## A worked example: lattice parameter b and lattice parameter a in crystals of space group P2/m that contain nitrogen

We calculated the lattice parameter b and lattice parameter a of 10 crystals of space group P2/m that contain nitrogen with LDA, running the calculations in CP2K. The table gathers the results.

| crystal | b (Å) | a (Å) |
|---|---|---|
| YScInN3 | 3.30 | 5.7189 |
| Y2ScInN4 | 3.32 | 5.6934 |
| Y3Sc2AlN6 | 3.23 | 5.6242 |
| YScIn2N4 | 3.31 | 5.5519 |
| Sc2AlIn3N6 | 3.17 | 5.4858 |
| Y2AlInN4 | 3.30 | 5.4798 |
| Sc2GaInN4 | 3.17 | 5.3310 |
| Sc2AlInN4 | 3.14 | 5.3020 |
| ScAl2InN4 | 3.04 | 5.2013 |
| Sc2AlGa3N6 | 3.03 | 5.1932 |

As a rough rule, crystals with a larger lattice parameter a also tend to have a larger lattice parameter b. YScInN3 and YScIn2N4 run against this tendency. YScInN3 has the larger lattice parameter a of the two (5.7189 Å and 5.5519 Å), while its lattice parameter b is smaller (3.30 Å and 3.31 Å). Of all the crystals listed, YScInN3 has the largest lattice parameter a and Sc2AlGa3N6 the smallest lattice parameter a, with 5.7189 Å and 5.1932 Å.